Calculations with PBEsol+D3, carried out in GPAW, gave the minimum direct gap and ionisation energy of 8 films that contain oxygen shown in the table. Before the properties were calculated, each structure had been relaxed at the PBEsol level.

```
crystal	crystal structure	film	minimum direct gap (eV)	ionisation energy (eV)
SnO2(001)	P4_2/mnm	8.0 Å	0.36	6.21
ZnO(10-10)	–	8 Å, O at the surface	0.98	5.86
AlInO3(10-10)	P6_3/mmc	11.3 Å	1.41	5.71
SnSiO4(010)	P2_1/c	6.8 Å	1.89	7.72
Ga2O3(100)	C2/m	6.0 Å	2.25	7.11
SiGeO4(001)	P2_1	21.1 Å	2.95	7.82
SiO2(0001)	P3_221	5.5 Å	3.81	8.04
BeO(11-20)	wurtzite	8.1 Å	6.70	7.16
```

When the crystals were compared pairwise, the one with the larger minimum direct gap usually also had the higher ionisation energy. For AlInO3(10-10) and SnO2(001), the relation was reversed: AlInO3(10-10) had the larger minimum direct gap (1.41 eV, compared with 0.36 eV), yet its ionisation energy (5.71 eV) was lower than that of SnO2(001) (6.21 eV).